## Crystals that contain oxygen and their calculated density and volume per atom

Calculations with CHGNet 0.3.0 in the chgnet package provide the density and volume per atom of the 11 crystals that contain oxygen compiled below. The mean atomic mass is not a result of the calculations but follows directly from the chemical formula.

| crystal | mean atomic mass (u) | density (g/cm³) | volume per atom (Å³) |
|---|---|---|---|
| AlBiO3 (R3m) | 56.79 | 8.339 | 11.308 |
| SnSiO4 (I4_1/amd) | 35.13 | 5.225 | 11.164 |
| ScGaO3 (R32) | 32.54 | 4.911 | 11.001 |
| MgZn2O3 (P6_3mc) | 33.84 | 4.552 | 12.346 |
| LiMnO2 (P-1) | 23.47 | 4.025 | 9.682 |
| LiTaO3 (R-3c) | 47.18 | 7.115 | 11.010 |
| Hf11VO24 (Pmm2) | 66.62 | 9.796 | 11.293 |
| RuPbO3 (I4/mcm) | 71.25 | 9.368 | 12.630 |
| WMoO6 (Amm2) | 46.97 | 5.353 | 14.571 |
| LaZnPO (P4/nmm) | 62.82 | 5.417 | 19.257 |
| Al2CO (P-6m2) | 20.49 | 3.168 | 10.740 |

Crystals with a higher mean atomic mass tend to have a larger volume per atom. Comparing Hf11VO24 with WMoO6 gives a counterexample. The mean atomic mass of Hf11VO24 (66.62 u) exceeds that of WMoO6 (46.97 u), while the volume per atom of Hf11VO24 (11.293 Å³) is smaller than that of WMoO6 (14.571 Å³). The smallest volume per atom in the table is that of LiMnO2 (9.682 Å³), and the largest volume per atom is that of LaZnPO (19.257 Å³).